The table gives the mean nearest-neighbour distance, band gap and surface energy of 10 films with (110) faces, all of which I computed at the PBEsol level using VASP 6.6.1.

```json
[
  {"crystal": "Zn2SiO4(110)", "crystal structure": "I-42d", "film": "5.0 Å", "mean nearest-neighbour distance (Å)": 1.70, "band gap (eV)": 2.78, "surface energy (J/m²)": 0.822},
  {"crystal": "AlN(110)", "crystal structure": "zinc blende", "film": "4.6 Å", "mean nearest-neighbour distance (Å)": 1.82, "band gap (eV)": 1.61, "surface energy (J/m²)": 2.528},
  {"crystal": "NaAgO(110)", "crystal structure": "I4/mmm", "film": "6.6 Å", "mean nearest-neighbour distance (Å)": 2.13, "band gap (eV)": 1.55, "surface energy (J/m²)": 0.327},
  {"crystal": "Cs2NiF6(110)", "crystal structure": "Fm-3m", "film": "9.4 Å", "mean nearest-neighbour distance (Å)": 2.07, "band gap (eV)": 1.39, "surface energy (J/m²)": 0.165},
  {"crystal": "AgI(110)", "crystal structure": "rock salt", "film": "8.5 Å", "mean nearest-neighbour distance (Å)": 2.84, "band gap (eV)": 1.05, "surface energy (J/m²)": 0.270},
  {"crystal": "LiPd2Bi(110)", "crystal structure": "Heusler", "film": "9.1 Å", "mean nearest-neighbour distance (Å)": 2.67, "band gap (eV)": 0.00, "surface energy (J/m²)": 0.680},
  {"crystal": "GeSnSb2(110)", "crystal structure": "I-42d", "film": "8.6 Å", "mean nearest-neighbour distance (Å)": 2.83, "band gap (eV)": 0.00, "surface energy (J/m²)": 0.382},
  {"crystal": "NbSb2(110)", "crystal structure": "C2/m", "film": "10.0 Å", "mean nearest-neighbour distance (Å)": 2.82, "band gap (eV)": 0.00, "surface energy (J/m²)": 1.274},
  {"crystal": "HfRu(110)", "crystal structure": "CsCl type", "film": "11.3 Å", "mean nearest-neighbour distance (Å)": 2.72, "band gap (eV)": 0.00, "surface energy (J/m²)": 2.581},
  {"crystal": "TaAlCo2(110)", "crystal structure": "P4/mmm", "film": "9.8 Å", "mean nearest-neighbour distance (Å)": 2.48, "band gap (eV)": 0.00, "surface energy (J/m²)": 2.620}
]
```

A larger mean nearest-neighbour distance mostly goes along with a smaller band gap in this set. Compare AgI(110) and LiPd2Bi(110). The mean nearest-neighbour distance of AgI(110) is larger (2.84 Å against 2.67 Å), but its band gap is larger (1.05 eV against 0.00 eV), contrary to the tendency.